This table collects calculated surface energy, density of states near the Fermi level and work function for 13 films with (010) faces, obtained with PBE in Quantum ESPRESSO 7.5.

```
crystal       crystal structure    film  surface energy (J/m²)  DOS within 0.2 eV of the Fermi level (states/eV per atom)  work function (eV)
ZrTa2C3(010)               Immm   4.6 Å                  1.708                                                        0.4               3.092
PdSe2(010)                 Pa-3   6.3 Å                  0.188                                                        0.2               5.111
HfVO4(010)                 Cmmm   6.7 Å                  0.427                                                        0.3               5.102
TiNiSi(010)                Pnma   3.7 Å                  2.236                                                        0.9               4.429
TiNbO4(010)                Cmmm   6.8 Å                  0.467                                                        0.7               4.153
NiPtSn2(010)               Pnnm   3.5 Å                  0.928                                                        0.7               4.414
HfTiGe2(010)               Amm2   5.8 Å                  1.560                                                        0.8               4.055
VSi(010)                   Amm2   6.0 Å                  2.079                                                        0.7               4.038
NbW2Mo3(010)               Cmm2   6.8 Å                  2.959                                                        0.9               4.705
Ni2SiGe(010)             Pmn2_1  10.7 Å                  1.625                                                        0.5               4.639
TaNbVC3(010)               Imm2   4.4 Å                  1.522                                                        0.5               3.497
TiMo(010)                  Cmmm  14.0 Å                  2.173                                                        1.2               4.609
ZrTiSi4(010)               Amm2   5.4 Å                  1.992                                                        0.8               4.392
```

Among these crystals, the surface energy is highest for NbW2Mo3(010) (2.959 J/m²) and lowest for PdSe2(010) (0.188 J/m²). As a tendency, the density of states near the Fermi level increases with the surface energy, so crystals with a higher surface energy mostly show a higher density of states near the Fermi level.

ZrTa2C3(010) goes against this tendency: its surface energy is higher than that of TiNbO4(010) (1.708 J/m² against 0.467 J/m²), yet its density of states near the Fermi level is lower (0.4 states/eV per atom against 0.7 states/eV per atom). Likewise, VSi(010) has a higher surface energy than HfTiGe2(010) (2.079 J/m² and 1.560 J/m²), while its density of states near the Fermi level is lower, with 0.7 states/eV per atom compared with 0.8 states/eV per atom.